# Sheets that contain tin, calculated band gap and electron affinity

Band gap and electron affinity were calculated for 10 sheets that contain tin with r2SCAN+rVV10 in VASP and are collected below.

```
crystal             form  band gap (eV)  electron affinity (eV)
Pt2SnS6     single layer           2.25                     4.5
ZrSnS4          2 layers           0.56                     6.4
ZrHfSn2Se8  single layer           0.93                     5.3
SnTe            3 layers           0.63                     3.7
GeSn2Se6        2 layers           0.68                     5.5
SnPHO3          2 layers           3.98                     2.2
SnSe            3 layers           1.05                     3.6
NbSn2BiO6   single layer           3.04                     2.8
SnSe2       single layer           1.10                     5.2
PtSnSe2S2       3 layers           1.18                     4.9
```

Crystals with a larger electron affinity mostly have a smaller band gap. SnSe2 and SnTe go against the trend. Electron affinity: 5.2 eV and 3.7 eV. Band gap: 1.10 eV and 0.63 eV, so the band gap of SnSe2 is larger.